The table below lists elastic constant C44 and bulk modulus for 13 crystals of space group P6_3/mmc, all calculated with PET-OMAD-S in UPET 0.3.1.

| crystal | C44 (GPa) | bulk modulus (GPa) |
|---|---|---|
| TiBeSi | 123 | 126.29 |
| Ti2GaB | 83 | 111.26 |
| RuMoN2 | 75 | 321.05 |
| Sc2Ge | 52 | 79.70 |
| Ag | 38 | 113.00 |
| YAuO2 | 38 | 120.87 |
| GaInSe3 | 28 | 61.26 |
| BaLiBi | 23 | 26.95 |
| Pt2Sb3 | 17 | 115.09 |
| Na3P | 11 | 24.54 |
| KAuTe | 10 | 30.10 |
| BaTaTe3 | 8 | 43.37 |
| InSiB | 2 | 69.74 |

The bulk modulus runs from 24.54 GPa for Na3P up to 321.05 GPa for RuMoN2. There is a general tendency for a higher bulk modulus to come with a higher elastic constant C44. Compare InSiB with BaLiBi: bulk modulus is 69.74 GPa and 26.95 GPa, elastic constant C44 is 2 GPa and 23 GPa. So InSiB has the higher bulk modulus but the lower elastic constant C44.